### Computed surface energy and mean nearest-neighbour distance of films that contain tantalum

The table lists the surface energy and mean nearest-neighbour distance of 13 films that contain tantalum. All values were calculated with PET-OMat-S in UPET.

```
crystal         crystal structure    film  surface energy (J/m²)  mean nearest-neighbour distance (Å)
TaAl12(001)                  Im-3   3.8 Å                   1.15                                 2.72
Ta2W(100)                    Fmmm   4.8 Å                   2.90                                 2.66
Ta2Si3Ge(010)                Amm2   7.0 Å                   1.79                                 2.65
TaWMo(100)                   Fmm2   7.9 Å                   3.38                                 2.64
Ta3Si5Ge(001)                  C2  19.9 Å                   2.01                                 2.58
Ta2V3Si(10-10)           P6_3/mmc  12.7 Å                   2.60                                 2.55
TaWSi3Ge(010)                Amm2   4.6 Å                   1.74                                 2.55
TiTaSi4(010)                 Amm2   3.5 Å                   1.94                                 2.48
ZrTa2C3(100)               P2_1/m  11.1 Å                   2.92                                 2.17
Ta2C(10-10)             CdI2 type  13.5 Å                   3.24                                 2.17
TaNbN(100)                 P4/nmm   7.9 Å                   2.09                                 2.14
TaNb2N3(10-10)              P-62m   4.5 Å                   2.23                                 2.04
TaVO5(010)                 P2_1/m   3.7 Å                   0.47                                 1.79
```

Among these crystals, the surface energy of TaWMo(100) is highest, at 3.38 J/m². The surface energy of TaVO5(010) is lowest, at 0.47 J/m². Knowing the surface energy of a crystal here does not help predict its mean nearest-neighbour distance.